### Point defects in crystals that contain magnesium: outward shift of the neighbours and maximum shift of a host atom

Below are 10 point defects in crystals that contain magnesium. For each one, the table shows the outward shift of the neighbours and maximum shift of a host atom that come out of our PBEsol calculations in VASP 6.6.1.

```
crystal      crystal structure                                                                 defect  mean outward shift of neighbours (Å)  max. shift of a host atom (Å)
MgH4C4O4                    C2                              O vacancy (site 2 of 2), cell of 25 atoms                                -0.444                           0.86
LaMg2Te3F                P-6m2  F vacancy, +1.6% biaxial strain in the (0001) plane, cell of 27 atoms                                 0.104                           0.10
Mg3Cd3Se2S4                 Cm             Cd-on-Mg antisite (next to 5 S and 1 Se), cell of 36 atoms                                 0.050                           0.06
MgIr2Si                Heusler                                    Si-on-Ir antisite, cell of 32 atoms                                 0.015                           0.05
MgCuSi                   P-62m                                           Mg vacancy, cell of 26 atoms                                -0.048                           0.34
MgCu4Sn                  F-43m                                    Sn-on-Cu antisite, cell of 24 atoms                                 0.069                           0.16
MgZnO2                    P3m1                             Mg vacancy (site 3 of 3), cell of 35 atoms                                 0.294                           0.59
Mg3Zn2O5                  R-3m                                    Mg-on-Zn antisite, cell of 40 atoms                                -0.021                           0.03
MgAg                      R-3m                                    Ag-on-Mg antisite, cell of 32 atoms                                -0.030                           0.07
Mg3Te2Se                 I-4m2                            Mg vacancy (next to 4 Te), cell of 29 atoms                                -0.343                           0.39
```

In this table, maximum shift of a host atom and outward shift of the neighbours don't track each other in any clear way. The Mg vacancy in MgZnO2 has the largest outward shift of the neighbours in the table, 0.294 Å, and the O vacancy in MgH4C4O4 has the smallest, -0.444 Å.